## Mean nearest-neighbour distance, density and minimum optical phonon frequency of crystals of three elements

The table holds calculated mean nearest-neighbour distance, density and minimum optical phonon frequency of 13 crystals of three elements. Method: PET-OMAD-S. Program: UPET. The mean atomic mass follows directly from the formula. It was not calculated.

```json
[
  {"crystal": "CdNiO4", "structure": "Imma", "mean nearest-neighbour distance (Å)": 1.73, "density (g/cm³)": 4.5, "min. optical phonon at Γ (cm⁻¹)": 17.7, "mean atomic mass (u)": 39},
  {"crystal": "V3In3N8", "structure": "Pm", "mean nearest-neighbour distance (Å)": 1.86, "density (g/cm³)": 5.0, "min. optical phonon at Γ (cm⁻¹)": 34.5, "mean atomic mass (u)": 44},
  {"crystal": "MgHgO2", "structure": "Pmmn", "mean nearest-neighbour distance (Å)": 2.11, "density (g/cm³)": 8.8, "min. optical phonon at Γ (cm⁻¹)": 39.8, "mean atomic mass (u)": 64},
  {"crystal": "Mg2ZnSn2", "structure": "P2/c", "mean nearest-neighbour distance (Å)": 2.75, "density (g/cm³)": 5.0, "min. optical phonon at Γ (cm⁻¹)": 24.7, "mean atomic mass (u)": 70},
  {"crystal": "SiGe2Sn", "structure": "P3m1", "mean nearest-neighbour distance (Å)": 2.49, "density (g/cm³)": 4.9, "min. optical phonon at Γ (cm⁻¹)": 50.2, "mean atomic mass (u)": 73},
  {"crystal": "LiMg4As3", "structure": "P-6m2", "mean nearest-neighbour distance (Å)": 2.65, "density (g/cm³)": 3.2, "min. optical phonon at Γ (cm⁻¹)": -282.4, "mean atomic mass (u)": 41},
  {"crystal": "Hf2TaC3", "structure": "Immm", "mean nearest-neighbour distance (Å)": 2.26, "density (g/cm³)": 13.5, "min. optical phonon at Γ (cm⁻¹)": 138.0, "mean atomic mass (u)": 96},
  {"crystal": "LiInS2", "structure": "Pmmm", "mean nearest-neighbour distance (Å)": 2.52, "density (g/cm³)": 3.2, "min. optical phonon at Γ (cm⁻¹)": -49.2, "mean atomic mass (u)": 46},
  {"crystal": "HfTi7N4", "structure": "Imm2", "mean nearest-neighbour distance (Å)": 2.06, "density (g/cm³)": 6.3, "min. optical phonon at Γ (cm⁻¹)": -179.4, "mean atomic mass (u)": 47},
  {"crystal": "VGaO4", "structure": "I-4m2", "mean nearest-neighbour distance (Å)": 1.87, "density (g/cm³)": 4.7, "min. optical phonon at Γ (cm⁻¹)": -311.1, "mean atomic mass (u)": 31},
  {"crystal": "Cu3AsS4", "structure": "P-43m", "mean nearest-neighbour distance (Å)": 2.26, "density (g/cm³)": 4.6, "min. optical phonon at Γ (cm⁻¹)": 73.6, "mean atomic mass (u)": 49},
  {"crystal": "BaAl2C2", "structure": "P-3m1", "mean nearest-neighbour distance (Å)": 2.28, "density (g/cm³)": 4.7, "min. optical phonon at Γ (cm⁻¹)": 94.4, "mean atomic mass (u)": 43},
  {"crystal": "Hf2AsC", "structure": "R-3m", "mean nearest-neighbour distance (Å)": 2.42, "density (g/cm³)": 11.9, "min. optical phonon at Γ (cm⁻¹)": 115.6, "mean atomic mass (u)": 111}
]
```

The minimum optical phonon frequency is highest for Hf2TaC3 (138.0 cm⁻¹) and lowest for VGaO4 (-311.1 cm⁻¹). Sorted by mean atomic mass, the crystals show a mostly rising minimum optical phonon frequency. A crystal with a higher mean atomic mass usually has a higher minimum optical phonon frequency. Mg2ZnSn2 and BaAl2C2 break the trend. The mean atomic mass is higher for Mg2ZnSn2 (70 u) than for BaAl2C2 (43 u). The minimum optical phonon frequency is lower for Mg2ZnSn2 (24.7 cm⁻¹) than for BaAl2C2 (94.4 cm⁻¹). Of the crystals in the table, 3 contain carbon. Mean minimum optical phonon frequency of this group: 116.0 cm⁻¹. Mean minimum optical phonon frequency of the others: -58.2 cm⁻¹.

Phonon frequencies follow. By convention, imaginary frequencies appear with a negative sign. A structure with an imaginary frequency is not stable in this form.